Calculated density of states near the Fermi level and work function of films that contain tantalum

We calculated the density of states near the Fermi level and work function of 15 films that contain tantalum with r2SCAN, using the unnamed code, and collect the results in the table below.

```
crystal           crystal structure                     film  DOS within 0.2 eV of the Fermi level (states/eV per atom)  work function (eV)
TiTaSi4(110)                   F222                    6.2 Å                                                       0.57                 4.2
TaAlCo2(110)                Heusler                    8.3 Å                                                       0.56                 4.6
Ta5W7Mo2(100)                     –  11 Å, Mo at the surface                                                       1.25                 4.0
TaMo3N4(10-10)                P-3m1                    7.4 Å                                                       0.54                 4.5
Ta2VC3(010)                    Immm                    6.5 Å                                                       0.44                 3.6
Ta2AlC(10-10)              P6_3/mmc                   13.3 Å                                                       0.43                 4.2
TaWMo2(010)                    Cmm2                    4.6 Å                                                       0.98                 4.6
Ta2NbSi2Ge4(001)                  –  13 Å, Ge at the surface                                                       0.64                 4.4
TaNbC2(11-20)                 P-6m2                    9.2 Å                                                       0.31                 4.0
TaW6(010)                      Fmmm                    9.0 Å                                                       0.70                 4.9
YTaC2(11-20)                   R-3m                    6.5 Å                                                       0.13                 2.9
TaNbN(100)                   P4/nmm                    7.9 Å                                                       0.64                 3.6
Ta3WMo2(010)                   Amm2                    8.0 Å                                                       0.94                 3.9
TaNb3S8(100)                   Cmmm                   12.7 Å                                                       0.61                 5.1
Ta2AsP(100)                    Imm2                   10.1 Å                                                       0.36                 4.8
```

The density of states near the Fermi level does not follow the work function in any clear way across the table. A mean work function of 3.7 eV is found for the 4 crystals that contain carbon, and one of 4.4 eV for all others.